The following table holds Fermi velocity, Poisson's ratio and maximum zone-centre phonon frequency without LO shift of 7 crystals of three elements, as computed with PBEsol in VASP.

```
crystal  structure  mean Fermi velocity (×10⁵ m/s)  Poisson's ratio  max. phonon at Γ, no LO shift (cm⁻¹)
AlCuIr2     P4/mmm                           3.058           0.3168                                   325
ZrAlC2        R-3m                           4.409           0.3183                                   630
Ca2HgSb    Heusler                           5.678           0.3481                                   165
ZrGeN2      P4/mmm                           7.016           0.3177                                   456
TaNbW2        P4mm                           7.230           0.3205                                   246
Li2InAg    Heusler                          11.014           0.2987                                   367
Cd2AgAu    Heusler                          14.598           0.4207                                   133
```

- The Poisson's ratio and the maximum zone-centre phonon frequency without LO shift tend to move in opposite directions: a higher Poisson's ratio usually comes with a lower maximum zone-centre phonon frequency without LO shift.
- ZrAlC2 and AlCuIr2 do not fit the tendency. With the higher Poisson's ratio (0.3183 against 0.3168), ZrAlC2 still has the higher maximum zone-centre phonon frequency without LO shift (630 cm⁻¹ against 325 cm⁻¹).
- Cd2AgAu has the highest Poisson's ratio in the table, at 0.4207, and Li2InAg the lowest, at 0.2987.